Data: maximum zone-centre phonon frequency without LO shift, longitudinal speed of sound, volume per atom and effective electron mass of crystals of space group Cm

11 crystals of space group Cm, maximum zone-centre phonon frequency without LO shift, longitudinal speed of sound, volume per atom and effective electron mass. All values calculated with PBEsol in the unnamed code.

| crystal | max. phonon at Γ, no LO shift (cm⁻¹) | longitudinal speed of sound (km/s) | volume per atom (Å³) | electron mass (mₑ) |
|---|---|---|---|---|
| Y2ScAlN4 | 620 | 7.737 | 12.3 | 0.261 |
| TaAl2SbO8 | 945 | 7.090 | 11.8 | 0.562 |
| NbIn2SbO8 | 885 | 6.006 | 14.2 | 0.371 |
| Al3SbAsP | 413 | 5.760 | 23.9 | 0.324 |
| CaMg2ZnCd2O6 | 576 | 5.544 | 14.0 | 0.247 |
| MgZnCdO3 | 532 | 5.542 | 13.1 | 0.177 |
| MgCu2SiSe3S | 457 | 4.843 | 20.7 | 0.142 |
| AlGaInAs3 | 347 | 4.772 | 24.4 | 0.039 |
| Li2MgSiSe3S | 486 | 4.378 | 22.2 | 0.253 |
| MgHgS2 | 346 | 3.996 | 23.8 | 0.156 |
| Mg2Cd3Te3Se2 | 272 | 3.500 | 30.9 | 0.109 |

The highest longitudinal speed of sound belongs to Y2ScAlN4, at 7.737 km/s. The lowest belongs to Mg2Cd3Te3Se2, at 3.500 km/s. As a tendency, longitudinal speed of sound is higher in crystals whose maximum zone-centre phonon frequency without LO shift is higher. Compare MgZnCdO3 and Al3SbAsP: maximum zone-centre phonon frequency without LO shift 532 cm⁻¹ against 413 cm⁻¹, longitudinal speed of sound 5.542 km/s against 5.760 km/s. Here the higher maximum zone-centre phonon frequency without LO shift comes with a longitudinal speed of sound that is lower. Of the crystals listed, 6 contain magnesium. Their mean longitudinal speed of sound is 4.634 km/s, against 6.273 km/s for the others.